Crystals that contain aluminium: Fermi velocity and density

Below are the Fermi velocity and density of 7 crystals that contain aluminium. All values come from calculations with WC in SIESTA.

| crystal | structure | mean Fermi velocity (×10⁵ m/s) | density (g/cm³) |
|---|---|---|---|
| AlNiCuRu | P4mm | 2.59 | 8.53 |
| AlNi3 | Fm-3m | 3.03 | 7.63 |
| AlNi2Mo | Heusler | 3.23 | 7.92 |
| TiAl3 | Cu3Au type | 5.20 | 3.44 |
| Al3Rh | P4/mmm | 7.27 | 5.06 |
| AlTe | rock salt | 10.01 | 5.15 |
| Al3Sn | C2/m | 11.19 | 4.23 |

Among these crystals, AlNiCuRu has the highest density, at 8.53 g/cm³, while TiAl3 has the lowest, at 3.44 g/cm³. Taken over the whole table, a lower density is mostly found together with a higher Fermi velocity.

With a Fermi velocity of 10.01 ×10⁵ m/s, AlTe exceeds TiAl3 (5.20 ×10⁵ m/s) in this respect, yet the density of AlTe, 5.15 g/cm³, is higher than that of TiAl3, 3.44 g/cm³. Averaged over the 3 crystals that contain nickel, the density comes to 8.03 g/cm³. For the others the mean is 4.47 g/cm³.